### Crystals of three elements and their density, elastic constant C12 and elastic constant C13

This table holds the density, elastic constant C12 and elastic constant C13 of 13 crystals of three elements. The numbers come from EAM calculations run in LAMMPS 22 Jul 2025.

```
crystal             density (g/cm³)  C12 (GPa)  C13 (GPa)
Co2NiPt (I4/mmm)              13.14     174.40     177.38
Co2AgPd (P-6m2)               10.04     145.87     108.93
Fe2NiPd (P3m1)                 9.19     131.32      76.90
Co2CuAg (P-6m2)                9.22     124.07      96.30
Fe5Co2Pd3 (P4/mmm)             9.46     119.07     158.80
Fe2CoPd (R3m)                  9.19     114.39      89.70
Fe3Pd2Pt (P4/mmm)             12.10     114.03     166.18
Fe2Co3Ni3 (R-3m)               8.55     112.89      75.38
Cu4Ag3Pt (R3m)                11.21     102.14      83.44
TaAl6Cu (P4/mmm)               5.27      94.61      74.99
Ti2Al2Cu (R3m)                 4.32      71.89      52.93
Fe6Ni5Pt (P4/mmm)              9.87      63.01     135.14
ZrTiCu2 (P4mm)                 7.20      44.94     107.81
```

Compare the density and elastic constant C13 columns. Mostly, where the density is higher, the elastic constant C13 is higher too. Not all crystals follow it. Cu4Ag3Pt has a higher density than Fe5Co2Pd3, 11.21 g/cm³ versus 9.46 g/cm³. Its elastic constant C13, however, is lower: 83.44 GPa versus 158.80 GPa. Of the crystals listed, 4 contain platinum. Their density averages 11.58 g/cm³, against 8.05 g/cm³ for the others.